This table contains the formation energy and net spin moment per atom of 13 crystals of space group Fm-3m that contain manganese. All values were obtained from calculations with PBE in VASP.

```
crystal      formation energy (eV/atom)  net moment per atom (μB)
Ba6Mg15Mn8                        0.161                       1.1
Mn3Co20B6                        -0.167                       1.0
Mn6CoIrN2                        -0.131                       0.9
Mn21In2B6                        -0.103                       0.8
Mn6Zn15Au8                       -0.026                       0.8
Mg3Mn20B6                        -0.122                       0.7
Hf6Mn16Si7                       -0.459                       0.7
Sr2MnCoO6                        -1.966                       0.6
Mn3Pd20P6                        -0.443                       0.5
Mg7Mn                             0.120                       0.5
MnZn6O8                          -1.389                       0.2
Sc2MnNi20C6                      -0.034                       0.2
Mn8Zn7RuBi8                       0.158                       0.0
```

The formation energy ranges from -1.966 eV/atom for Sr2MnCoO6 to 0.161 eV/atom for Ba6Mg15Mn8. No clear connection between the net spin moment per atom and the formation energy can be discerned in these data.